**Results for crystals of space group Immm: formation energy and density of states near the Fermi level**

This table holds calculated values of the formation energy and density of states near the Fermi level for 11 crystals of space group Immm, obtained with PBEsol in GPAW. Unlike the other values, the mean atomic mass follows from the formula and requires no calculation.

<table>
<tr><th>crystal</th><th>formation energy (eV/atom)</th><th>DOS within 0.2 eV of the Fermi level (states/eV per atom)</th><th>mean atomic mass (u)</th></tr>
<tr><td>ZnHg2TeSe2</td><td>-0.1570</td><td>0.45</td><td>125</td></tr>
<tr><td>AlMo3</td><td>-0.0939</td><td>0.75</td><td>79</td></tr>
<tr><td>Co4Ni</td><td>0.0120</td><td>1.09</td><td>59</td></tr>
<tr><td>Ti2WN3</td><td>-1.3257</td><td>0.44</td><td>54</td></tr>
<tr><td>Hf4TiB5</td><td>-0.3820</td><td>0.55</td><td>82</td></tr>
<tr><td>Ta4VC5</td><td>-0.6121</td><td>0.40</td><td>83</td></tr>
<tr><td>PtRu2</td><td>0.0093</td><td>0.78</td><td>132</td></tr>
<tr><td>NbPt2</td><td>-0.7307</td><td>0.53</td><td>161</td></tr>
<tr><td>TaMo3</td><td>-0.1221</td><td>0.46</td><td>117</td></tr>
<tr><td>Pd3Ir2</td><td>0.1541</td><td>1.36</td><td>141</td></tr>
<tr><td>ZnCd2TeSe2</td><td>-0.3483</td><td>0.25</td><td>96</td></tr>
</table>

In most cases, a crystal with a higher density of states near the Fermi level also has a higher formation energy. An exception is NbPt2: its density of states near the Fermi level of 0.53 states/eV per atom is higher than that of ZnCd2TeSe2 (0.25 states/eV per atom), while its formation energy of -0.7307 eV/atom is lower than that of ZnCd2TeSe2 (-0.3483 eV/atom). The density of states near the Fermi level is highest for Pd3Ir2, at 1.36 states/eV per atom, and lowest for ZnCd2TeSe2, at 0.25 states/eV per atom.